Calculated distance to the site's neighbours, change in volume per atom and maximum atomic spin moment for point defects in crystals that contain hafnium

For 9 point defects in crystals that contain hafnium, the distance to the site's neighbours, change in volume per atom and maximum atomic spin moment were calculated with PBE using VASP 6.6.1, and the results are collected in the table below.

| crystal | crystal structure | defect | mean distance to neighbours (Å) | change in volume (%) | max. spin moment of an atom (μB) |
|---|---|---|---|---|---|
| HfMnBe24 | C2/m | Ge-doped, cell of 26 atoms | 2.50 | 4.0 | 2.4 |
| Hf2NbRuO8 | Cmm2 | In-doped, cell of 24 atoms | 2.19 | 0.5 | 1.2 |
| HfSn3O8 | Pmmm | N-doped, cell of 24 atoms | 2.14 | 1.2 | 0.6 |
| HfGeO4 | Cmmm | 25% N | 2.07 | 3.0 | 0.5 |
| HfZn2SnO6 | R3 | 25% Ag | 2.22 | 2.4 | 0.3 |
| ZrHfSi2O8 | I-4 | B-doped, cell of 24 atoms | 1.52 | -2.3 | 0.2 |
| HfSiO4 | P6_3mc | 16.7% In | 2.02 | 1.0 | 0.1 |
| MgHfN2 | I-42d | Al-doped, cell of 32 atoms | 1.93 | -1.8 | 0.1 |
| HfO2 | I4_1/amd | Sc-doped, cell of 30 atoms | 2.12 | 0.3 | 0.1 |

If the crystals are compared in pairs, the one with the larger distance to the site's neighbours usually also has the larger change in volume per atom. In-doped Hf2NbRuO8 and HfGeO4 with 25% N go against this tendency. The distance to the site's neighbours is larger for In-doped Hf2NbRuO8 (2.19 Å) than for HfGeO4 with 25% N (2.07 Å), whereas the change in volume per atom of In-doped Hf2NbRuO8, 0.5 %, is smaller than that of HfGeO4 with 25% N, 3.0 %.